For 7 crystals that contain tantalum, the density and maximum zone-centre phonon frequency without LO shift were calculated with MACE-MPA-0+D3(BJ), using MACE 0.3.16. The results are given in the following table.

| crystal | structure | density (g/cm³) | max. phonon at Γ, no LO shift (cm⁻¹) |
|---|---|---|---|
| LuYTa2O8 | P2 | 8.61 | 792 |
| Sc3TaO7 | C222_1 | 5.51 | 935 |
| TaGaPb2N4 | P4mm | 9.98 | 669 |
| Ba2TaBiO6 | Amm2 | 7.51 | 753 |
| ScTaO4 | P-4m2 | 7.63 | 661 |
| TaNbP2 | Imm2 | 9.27 | 336 |
| BaTaSbO6 | F-43m | 6.94 | 841 |

The density ranged from 5.51 g/cm³ for Sc3TaO7 to 9.98 g/cm³ for TaGaPb2N4. In most cases, a higher density was accompanied by a lower maximum zone-centre phonon frequency without LO shift. An exception to this tendency was LuYTa2O8: its density was higher than that of Ba2TaBiO6 (8.61 g/cm³ against 7.51 g/cm³), yet its maximum zone-centre phonon frequency without LO shift was higher (792 cm⁻¹ against 753 cm⁻¹).